For 6 point defects in crystals that contain zirconium we calculated the maximum shift of a host atom, gap between filled and empty levels and outward shift of the neighbours with PBE+D3(BJ) in GPAW, and the results are in the table below.

| crystal | crystal structure | defect | max. shift of a host atom (Å) | gap between filled and empty levels (eV) | mean outward shift of neighbours (Å) |
|---|---|---|---|---|---|
| ZrHfS4 | P-3m1 | S vacancy (site 4 of 4), cell of 35 atoms | 0.3 | 0.0 | 0.3 |
| ZrSnSe2S2 | Pm | Sn-on-Se antisite (next to 2 Sn and 1 Zr), cell of 24 atoms | 0.4 | 0.0 | 0.1 |
| ZrSe2 | CdI2 type | Zr vacancy, +0.75% biaxial strain in the (0001) plane, cell of 26 atoms | 1.0 | 0.5 | 0.0 |
| ZrHfSe4 | P-3m1 | Hf-on-Zr antisite, cell of 24 atoms | 0.0 | 0.1 | 0.0 |
| ZrHf2S6 | P-3m1 | S-on-Zr antisite, cell of 36 atoms | 0.2 | 0.9 | -0.1 |
| ZrHfTi2S8 | P3m1 | Ti vacancy (site 2 of 2), cell of 35 atoms | 0.9 | 0.3 | -0.2 |

On the whole, the outward shift of the neighbours and the gap between filled and empty levels move in opposite directions: a larger outward shift of the neighbours tends to come with a smaller gap between filled and empty levels. The Zr vacancy in ZrSe2 and the Ti vacancy in ZrHfTi2S8 go the other way. Although the outward shift of the neighbours of the Zr vacancy in ZrSe2 (0.0 Å) is larger than that of the Ti vacancy in ZrHfTi2S8 (-0.2 Å), the gap between filled and empty levels of the Zr vacancy in ZrSe2 (0.5 eV) is larger than that of the Ti vacancy in ZrHfTi2S8 (0.3 eV).